The following values are calculated, not measured: Debye temperature, lattice parameter a and shear modulus for 9 crystals with the cubic Laves structure, obtained with PET-OMAD-S in UPET. The mean atomic mass is not a result of the calculations. It follows directly from the formula.

| crystal | mean atomic mass (u) | elastic Debye temperature (K) | a (Å) | shear modulus (GPa) |
|---|---|---|---|---|
| LaAl2 | 64 | 301.1 | 8.027 | 32 |
| YRh2 | 98 | 346.5 | 7.438 | 68 |
| HfNi2 | 99 | 358.8 | 6.841 | 80 |
| SrPd2 | 100 | 251.9 | 7.776 | 35 |
| Cu2Au | 108 | 251.6 | 6.801 | 43 |
| BaPd2 | 117 | 214.7 | 7.925 | 29 |
| ZrW2 | 153 | 289.9 | 7.582 | 73 |
| NbW2 | 154 | 315.1 | 7.432 | 88 |
| CsBi2 | 184 | 129.2 | 9.617 | 14 |

There is a general tendency for the Debye temperature to be higher in crystals whose shear modulus is higher, with some departures. Compare Cu2Au with LaAl2. The shear modulus is 43 GPa for Cu2Au and 32 GPa for LaAl2, so it is higher for Cu2Au, yet the Debye temperature of Cu2Au, 251.6 K, is lower than the 301.1 K of LaAl2. At the upper end of the shear modulus values is NbW2 with 88 GPa. At the lower end is CsBi2 with 14 GPa.